Crystals that contain magnesium: minimum direct gap, volume per atom and density from calculation

We calculated the minimum direct gap, volume per atom and density of 14 crystals that contain magnesium using HSE06 as implemented in the unnamed code. The table below collects the values.

```
crystal     structure  minimum direct gap (eV)  volume per atom (Å³)  density (g/cm³)
La2MgHfO6         R-3                    6.371                13.048              7.3
MgGeO3            R-3                    6.150                 9.671              5.0
MgCN2            R-3m                    5.873                10.911              2.4
MgCN2        P6_3/mmc                    5.445                10.905              2.4
Mg2V2O7          C2/m                    4.358                12.053              3.3
Mg2Zn3SeS4      I-4m2                    3.477                21.661              3.5
MgSb2O6          C2/m                    3.313                12.329              5.4
Mg3BeTe4        P-43m                    3.259                30.595              4.0
MgCdS2           P3m1                    3.017                24.090              3.5
MgGeS3            R-3                    2.080                18.880              3.4
Ba2MgAs2       Cmc2_1                    1.524                32.656              4.6
MgPb2SeS2       P-3m1                    1.322                24.372              6.6
MgCu2GeTe4      I-42m                    1.008                28.663              5.3
MgGeSe3           R-3                    0.790                22.336              5.0
```

The minimum direct gap ranged from 0.790 eV for MgGeSe3 to 6.371 eV for La2MgHfO6. Crystals with a larger volume per atom mostly had a smaller minimum direct gap. A counterexample came from Mg3BeTe4 and MgGeSe3: with 30.595 Å³ the volume per atom of Mg3BeTe4 was larger than the 22.336 Å³ of MgGeSe3, but its minimum direct gap of 3.259 eV was larger than 0.790 eV.